Calculated density and volume per atom of crystals that contain nitrogen

The density and volume per atom of 17 crystals that contain nitrogen have been calculated with PBE, using VASP. The results are collected in the following table. Unlike the other columns, the mean atomic mass follows directly from the formula.

```
crystal,structure,density (g/cm³),mean atomic mass (u),volume per atom (Å³)
Al6N,Im-3m,2.2,25,19.4
Zn2SnN2,Pmmm,4.8,55,19.2
In2SbN3,P-6m2,6.0,66,18.1
Si8N,P6/mmm,2.6,27,17.2
ReSbN,P4/nmm,10.6,107,16.9
Zn2SnN2,I4/mcm,5.9,55,15.5
Ga2N,antifluorite,5.6,51,15.3
HfN,wurtzite,10.8,96,14.8
Al3N,Aem2,2.7,24,14.8
Si3N2,Pm-3m,2.8,22,13.3
Ga2InN3,I-4m2,6.3,49,13.1
Si2N,P4/mmm,3.1,23,12.3
Al3Si2N3,Pm-3m,3.3,22,11.2
Cr3N,P4/mmm,6.5,42,10.9
HfTi5N6,P-3m1,7.0,42,10.0
Al3BN2,P4/mmm,3.5,20,9.4
BN,P4_2/mnm,3.3,12,6.2
```

A tendency is seen for the density to rise with the mean atomic mass: a higher mean atomic mass mostly goes with a higher density. One exception is given by Si8N, whose mean atomic mass (27 u) is higher than that of Al3BN2 (20 u) while its density (2.6 g/cm³) is lower than that of Al3BN2 (3.5 g/cm³). The atoms of Si8N take up more room than those of Al3BN2, with a volume per atom of 17.2 Å³ against 9.4 Å³. This is why Si8N is the less dense of the two even though its atoms are heavier, density being the mean atomic mass divided by the volume per atom. A further exception is found for Al6N and BN: the mean atomic mass of Al6N is higher (25 u against 12 u), yet its density is lower (2.2 g/cm³ against 3.3 g/cm³). Although the atoms of Al6N are heavier on average, its density is lower than that of BN. The reason is that more room is taken up per atom in Al6N, 19.4 Å³ compared with 6.2 Å³, and density is given by the mean atomic mass over the volume per atom. For the 4 entries that contain aluminium, the mean density comes to 2.9 g/cm³. The other entries give a mean of 5.8 g/cm³.